# Band gap and ionisation energy of films with (11-20) faces

Below are the band gap and ionisation energy of 9 films with (11-20) faces. They come from PBE calculations in GPAW. Structural relaxation was done separately, with r2SCAN.

```
crystal          crystal structure             film  band gap (eV)  ionisation energy (eV)
CsSbF6(11-20)                  R-3           11.3 Å           5.50                    9.42
NaCNO(11-20)                   R3m            8.6 Å           4.65                    6.07
MgCdSeS(11-20)                P3m1            6.3 Å           2.43                    6.19
MgHgTeSe(11-20)                R3m            4.4 Å           2.22                    5.57
SiGe3(11-20)                   R3m  4.0 Å, H-capped           2.20                    4.83
Cd2PI(11-20)                  P3m1            6.5 Å           1.45                    5.26
Al3AsPN(11-20)                P3m1            7.3 Å           1.31                    5.15
Si3Ge(11-20)                   R3m  7.8 Å, H-capped           1.19                    4.65
CsCrS2(11-20)                 R-3m            7.3 Å           0.19                    2.71
```

A trend links the two properties. When the ionisation energy is higher, the band gap is usually larger as well. Compare MgCdSeS(11-20) with NaCNO(11-20). The ionisation energy of MgCdSeS(11-20) is higher, at 6.19 eV against 6.07 eV. But its band gap is smaller, at 2.43 eV against 4.65 eV. Compare NaCNO(11-20) and MgCdSeS(11-20). Their ionisation energies, 6.07 eV and 6.19 eV, are almost equal. Their band gaps, 4.65 eV and 2.43 eV, are clearly different. The band gap ranges from 0.19 eV for CsCrS2(11-20) to 5.50 eV for CsSbF6(11-20).